Results for point defects in crystals that contain nickel: density of states near the Fermi level, change in volume per atom and distance to the site's neighbours

Calculations with PBEsol in the unnamed code were made for 15 point defects in crystals that contain nickel, and the density of states near the Fermi level, change in volume per atom and distance to the site's neighbours obtained from them are listed below.

```
crystal,crystal structure,defect,DOS within 0.4 eV of the Fermi level (states/eV per atom),change in volume (%),mean distance to neighbours (Å)
NiB,Cmcm,"Cu-doped, cell of 24 atoms",0.323,0.88,2.19
Co2NiSi6,P-3m1,4.17% As,0.245,0.96,2.34
Ni3Se4,C2/m,12.5% S,0.602,-1.89,2.35
MnFe2Co4Ni5,Pmmm,12.5% Cu,1.040,0.36,2.48
NiMoP,P-62m,"Co-doped, cell of 27 atoms",0.642,-0.14,2.55
Ni4Si3Ge,R3,"Sb-doped, cell of 32 atoms",0.413,2.49,2.56
Zn3Ni3Ge2,Pmm2,12.5% Si,0.413,-0.64,2.57
Co3Ni3Pt2,Pmmm,8.33% Pd,1.222,1.23,2.61
InNi,P6/mmm,"Pb-doped, cell of 36 atoms",0.511,0.41,2.62
NiPd2IrGe2,P4/nmm,25% In,0.350,4.13,2.66
MnNi,P4/mmm,"Hg-doped, cell of 36 atoms",0.856,6.93,2.70
NiPt3SiGe3,Pm,8.33% Pd,0.310,-0.05,2.70
Al3NiPt,Cm,"Si-doped, −0.5% biaxial strain in the (11-20) plane, cell of 30 atoms",0.230,-0.21,2.74
NiCuPd4Sn2,Pmmm,6.25% Pt,0.385,0.11,2.76
Al4NiPtIrRu,Pmmm,"Au-doped, cell of 32 atoms",0.356,0.72,2.81
```

Across these crystals, the distance to the site's neighbours did not follow the density of states near the Fermi level in any recognisable way. Of all the crystals listed, Co3Ni3Pt2 with 8.33% Pd had the highest density of states near the Fermi level and Si-doped Al3NiPt the lowest. For the 3 crystals that contain cobalt, the mean density of states near the Fermi level was 0.836 states/eV per atom. For the rest of the table it was 0.449 states/eV per atom.